We calculate the band gap and volume per atom of 12 crystals that contain oxygen with PBEsol+D3(BJ), running SIESTA 5.4.2, and collect the results in this table. The mean atomic mass column needs only the formula of each crystal, not a calculation.

| crystal | structure | band gap (eV) | mean atomic mass (u) | volume per atom (Å³) |
|---|---|---|---|---|
| CO2 | P4_12_12 | 6.331 | 14.67 | 7.434 |
| Si2GeSnO8 | Pm | 2.005 | 31.29 | 9.314 |
| MgZn7O8 | Fm-3m | 1.363 | 38.12 | 9.363 |
| SnSiO4 | Cmmm | 1.766 | 35.13 | 10.008 |
| Ga3InO6 | R3 | 2.009 | 42.00 | 10.421 |
| Ca3AsPO8 | R3m | 4.246 | 27.24 | 11.647 |
| MgZnO2 | P3m1 | 1.882 | 30.42 | 11.677 |
| SnO2 | rutile | 0.439 | 50.24 | 12.399 |
| SrMgO2 | P4/mmm | 1.863 | 35.98 | 13.610 |
| CdSnO2 | P2_1/m | 0.363 | 65.78 | 16.573 |
| Bi4AsIO4 | C2/m | 0.000 | 110.17 | 19.203 |
| BaBiBrO2 | I4mm | 1.538 | 91.64 | 21.274 |

The data show a tendency for the band gap to fall as the mean atomic mass rises, so crystals with a higher mean atomic mass mostly show a smaller band gap. Ga3InO6 and SnSiO4 run against this tendency: Ga3InO6 has the higher mean atomic mass (42.00 u against 35.13 u), yet its band gap is larger (2.009 eV against 1.766 eV). BaBiBrO2 and SnO2 give another counterexample. Compared with SnO2, BaBiBrO2 shows a higher mean atomic mass (91.64 u versus 50.24 u) together with a larger band gap (1.538 eV versus 0.439 eV).